**Table of Young's modulus, birefringence and static permittivity for crystals that contain germanium**

This entry recorded the Young's modulus, birefringence and static permittivity of 6 crystals that contain germanium. All values were calculated at the r2SCAN level with the unnamed code.

```
crystal      structure  Young's modulus (GPa)  birefringence, extraordinary less ordinary index  static relative permittivity
Th2SiGeO8        I-4m2                  155.3                                             0.066                         13.32
Si5GeN8            I-4                  387.6                                             0.002                          9.15
Ge3N4            I-43d                  284.5                                             0.000                         11.13
GeC        zinc blende                  378.3                                             0.000                         10.53
SiGe5N8            I-4                  303.0                                            -0.004                         10.62
Mg2SiGeO6           R3                  299.2                                            -0.066                          9.79
```

Of the crystals listed, Si5GeN8 had the highest Young's modulus, 387.6 GPa, and Th2SiGeO8 had the lowest Young's modulus, 155.3 GPa. The crystals with the higher static permittivity generally had the lower Young's modulus. The tendency did not hold for GeC and Mg2SiGeO6. With a higher static permittivity (10.53 against 9.79), GeC nevertheless had the higher Young's modulus of the two (378.3 GPa against 299.2 GPa).